A table of calculated outward shift of the neighbours and defect formation energy for yttrium vacancies

Calculations with SevenNet-0 in SevenNet gave the outward shift of the neighbours and defect formation energy for 11 yttrium vacancies, which are tabulated below.

| crystal | crystal structure | defect | mean outward shift of neighbours (Å) | defect formation energy (eV) |
|---|---|---|---|---|
| SmY | P-6m2 | Y vacancy (site 1 of 2), cell of 31 atoms | -0.03 | 0.95 |
| YHg | CsCl type | Y vacancy, cell of 31 atoms | -0.02 | 1.38 |
| YAl2Ge2 | P-3m1 | Y vacancy, cell of 29 atoms | -0.03 | 2.20 |
| Y3SiF5 | P-62m | Y vacancy, cell of 26 atoms | 0.89 | 2.49 |
| YB6 | Pm-3m | Y vacancy, cell of 27 atoms | -0.01 | 2.61 |
| Y2O3 | P-3m1 | Y vacancy, +1% biaxial strain in the (0001) plane, cell of 29 atoms | 0.31 | 3.38 |
| Y2PCl3 | P4/mmm | Y vacancy, cell of 23 atoms | 0.07 | 5.49 |
| YSc2InN4 | P2/m | Y vacancy, cell of 31 atoms | 0.12 | 6.48 |
| Y2ScAlN4 | P2/m | Y vacancy (site 1 of 2), cell of 31 atoms | 0.09 | 7.16 |
| YN | zinc blende | Y vacancy, cell of 31 atoms | 0.42 | 7.76 |
| Y2SeO2 | P-3m1 | Y vacancy, cell of 29 atoms | 0.32 | 9.33 |

Crystals with a larger outward shift of the neighbours mostly showed a higher defect formation energy as well. The tendency did not hold for the Y vacancy in Y3SiF5 compared with the Y vacancy in Y2ScAlN4: with a larger outward shift of the neighbours (0.89 Å against 0.09 Å), the Y vacancy in Y3SiF5 had a lower defect formation energy, 2.49 eV against 7.16 eV. Among these crystals, the defect formation energy was highest for the Y vacancy in Y2SeO2, with 9.33 eV, and lowest for the Y vacancy in SmY, with 0.95 eV. For the 3 crystals that contain nitrogen, the mean defect formation energy came to 7.13 eV. For the remaining crystals it came to 3.48 eV.

The defects were treated as neutral, and their energies refer to atoms exchanged with the pure elements.